The table lists the band gap and formation energy of 8 crystals that contain tin, calculated with rev-vdW-DF2 in Quantum ESPRESSO. Mean atomic mass is derived from the formula, not from the calculations.

```
crystal      structure  band gap (eV)  mean atomic mass (u)  formation energy (eV/atom)
SnPbTe3            R3m          0.000                 141.7                      -0.198
ReSnTe4           P3m1          0.000                 135.9                       0.181
GeSnBi2Se5         R3m          0.000                 111.6                      -0.342
SnPbSeC            R3m          0.153                 104.2                       0.536
Ge3Sn4Pb4C5       P3m1          0.000                  98.8                       0.906
CuSn2SbBr8        P4mm          0.509                  88.5                      -0.613
ZrSnSe4          P-3m1          0.276                  87.6                      -0.871
ZrSn4Se2S8        P3m1          0.572                  65.4                      -0.704
```

Mean band gap: 0.051 eV for the 3 crystals that contain lead, 0.271 eV for the rest. As a rule, the mean atomic mass is lower for the crystals whose band gap is larger. The tendency does not hold for SnPbSeC and Ge3Sn4Pb4C5. Although SnPbSeC has the larger band gap, 0.153 eV against 0.000 eV, its mean atomic mass of 104.2 u is higher than the 98.8 u of Ge3Sn4Pb4C5.